Crystals of space group P-3m1: density, formation energy, band gap and volume per atom

Below, 15 crystals of space group P-3m1 are listed together with their density, formation energy, band gap and volume per atom. All values were obtained from calculations with r2SCAN+D3(BJ)-ATM in the unnamed plane-wave code.

```
crystal     density (g/cm³)  formation energy (eV/atom)  band gap (eV)  volume per atom (Å³)
Bi3Te2Se              7.973                       -0.25            0.0                  33.4
Bi3Te2O               8.804                       -0.31            0.0                  28.2
CuPd3Sn4              9.140                       -0.39            0.0                  19.5
Nb3Mo3C2N4            8.414                       -0.52            0.0                  10.6
Zr3Mo3C2N4            7.676                       -0.52            0.0                  11.6
Hf3Mo3C2N4           11.028                       -0.58            0.0                  11.3
Ti3Mo3C2N4            7.012                       -0.73            0.0                  10.1
V2Pd3S8               3.857                       -0.74            1.1                  22.4
Hf2CN4                8.249                       -1.34            2.8                  12.2
SrCa2As2              3.504                       -1.42            1.9                  30.1
AlGaCu2O4             5.791                       -1.90            1.7                  10.3
La2YAl3O9             6.234                       -3.63            3.8                  10.5
La2O3                 6.637                       -3.72            4.2                  16.3
LaYO3                 6.154                       -3.77            4.4                  14.9
Y2O3                  5.582                       -3.88            4.7                  13.4
```

As a rule, crystals whose band gap is larger have a lower formation energy. The tendency is not followed by Hf2CN4 and AlGaCu2O4. Although the band gap of Hf2CN4 is larger (2.8 eV against 1.7 eV), its formation energy is higher than that of AlGaCu2O4 (-1.34 eV/atom against -1.90 eV/atom). A mean band gap of 4.3 eV is found for the 3 crystals that contain yttrium. The others average 1.0 eV.